Using UPET 0.3.1 with PET-OMat-S, the change in volume per atom and distance to the site's neighbours were computed for 15 point defects in crystals that contain phosphorus. The table below summarises the results.

```
crystal     crystal structure                      defect  change in volume (%)  mean distance to neighbours (Å)
AlIn4P5                   R3m                      25% Zn                −4.617                           2.4335
Ga3In3As5P               Pmm2  Si-doped, cell of 24 atoms                −2.043                           2.3955
In6SbAs2P3               P31m  Fe-doped, cell of 36 atoms                −1.832                           2.4307
TaNb2P3                 P-6m2  Mn-doped, cell of 24 atoms                −1.542                           2.4956
GaAlP2                  P-4m2                      10% Fe                −0.401                           2.3187
AlIn3P4                   R3m  Fe-doped, cell of 32 atoms                −0.388                           2.4023
NiMoP2               P6_3/mmc   W-doped, cell of 32 atoms                 0.113                           2.5485
SrLiIn3P4               P-43m                    16.7% Cd                 0.236                           2.6628
AlP               zinc blende  Cd-doped, cell of 54 atoms                 0.999                           2.5242
Ga6PN5                   P3m1                     6.67% O                 1.252                           2.0982
In3AsPN                  P3m1                     11.1% O                 1.365                           2.5686
Co2PBr                  P-6m2                      25% Fe                 1.513                           2.4974
Y2PCl3                 P4/mmm  Si-doped, cell of 24 atoms                 1.542                           2.8982
Al8P3N5                  P3m1                    4.17% Pb                 2.288                           2.5731
GaP               zinc blende  Ca-doped, cell of 32 atoms                 3.234                           2.6924
```

On the whole, where the distance to the site's neighbours was larger, the change in volume per atom was larger too. This tendency did not hold for Mn-doped TaNb2P3 and Ga6PN5 with 6.67% O. Although Mn-doped TaNb2P3 had the larger distance to the site's neighbours (2.4956 Å against 2.0982 Å), its change in volume per atom of −1.542 % was smaller than the 1.252 % of Ga6PN5 with 6.67% O. AlIn4P5 with 25% Zn and GaAlP2 with 10% Fe formed another exception. Even though AlIn4P5 with 25% Zn showed a larger distance to the site's neighbours than GaAlP2 with 10% Fe (2.4335 Å and 2.3187 Å), the change in volume per atom calculated for AlIn4P5 with 25% Zn, −4.617 %, was smaller than the −0.401 % calculated for GaAlP2 with 10% Fe. The distance to the site's neighbours ranged from 2.0982 Å for Ga6PN5 with 6.67% O to 2.8982 Å for Si-doped Y2PCl3.